**Calculated volume per atom and density of crystals that contain ruthenium**

We calculated the volume per atom and density of 15 crystals that contain ruthenium with PBE, using the unnamed code, and the results are given below. The mean atomic mass came from the formula, not from the calculations.

```
crystal                     volume per atom (Å³)  mean atomic mass (u)  density (g/cm³)
Na4Ru (Pm-3m)                               31.9                  38.6             2.01
KRu (CsCl type)                             26.3                  70.1             4.42
In4Ru (I4/mmm)                              26.2                 112.1             7.11
CsRuSi3 (cubic perovskite)                  22.3                  63.6             4.75
Tl2Ru (I4/mmm)                              22.1                 169.9            12.79
Ta2Ru (antifluorite)                        19.5                 154.3            13.13
IrRuSi3 (P4mm)                              17.2                  75.5             7.27
KRu4O (F-43m)                               16.7                  76.6             7.63
Al5Ru (P-6m2)                               15.8                  39.3             4.12
AuRu (CsCl type)                            15.8                 149.0            15.61
Al4Ru3 (R-3m)                               15.0                  58.7             6.49
Co3Ru2 (P-6m2)                              12.2                  75.8            10.29
Ru4B (C2/m)                                 12.2                  83.0            11.28
RuO2 (rutile)                               10.6                  44.4             6.92
RuB5 (P6/mmm)                                9.9                  25.9             4.32
```

We saw no clear link between the volume per atom and the mean atomic mass of these crystals. CsRuSi3 and Tl2Ru had nearly the same volume per atom, 22.3 Å³ and 22.1 Å³, but clearly different mean atomic mass: 63.6 u against 169.9 u. Na4Ru had the largest volume per atom, 31.9 Å³, and RuB5 the smallest, 9.9 Å³.